Below you'll find the formation energy and density of 14 crystals of 5 elements. Everything was calculated in SIESTA 5.4.2 at the PBE+D3 level. These calculations don't show which of the crystals can be made. A few of them are known only on paper.

| crystal | formation energy (eV/atom) | density (g/cm³) |
|---|---|---|
| Bi2Sb2Te4SeS (Cm) | -0.2505 | 6.70 |
| Cd2Bi2BrClO4 (Pm) | -1.2249 | 6.67 |
| In3Sb3Te5SeS3 (Cm) | -0.3356 | 5.88 |
| In3Sb3Te4SeS4 (Cm) | -0.3780 | 5.66 |
| Ga4In2Sb4AsP (P3m1) | -0.2002 | 5.24 |
| In3Sb3Te2SeS6 (Cm) | -0.4467 | 5.22 |
| Mg2Zn4CdSnO8 (P1) | -1.6714 | 5.16 |
| MgZn2CdSi2O8 (C2/m) | -2.1073 | 5.14 |
| MgZnSiGeO6 (R3) | -2.2976 | 4.93 |
| Cs2SnPbBr5Cl (Amm2) | -1.7752 | 4.35 |
| Cs2CdSnBr5Cl (Amm2) | -1.7591 | 4.34 |
| Li4Cd2SiGeO8 (C2) | -1.9998 | 4.06 |
| Cs2BaSnBr5Cl (Amm2) | -2.1168 | 3.80 |
| BaSrH3NO6 (P-6) | -1.7020 | 3.80 |

In most cases, a crystal with a higher formation energy also has a higher density. One exception is BaSrH3NO6 against MgZnSiGeO6: BaSrH3NO6 has the higher formation energy (-1.7020 eV/atom versus -2.2976 eV/atom), but its density is lower, 3.80 g/cm³ versus 4.93 g/cm³. Of all the crystals listed, Ga4In2Sb4AsP comes out with the highest formation energy, -0.2002 eV/atom, while MgZnSiGeO6 has the lowest, -2.2976 eV/atom.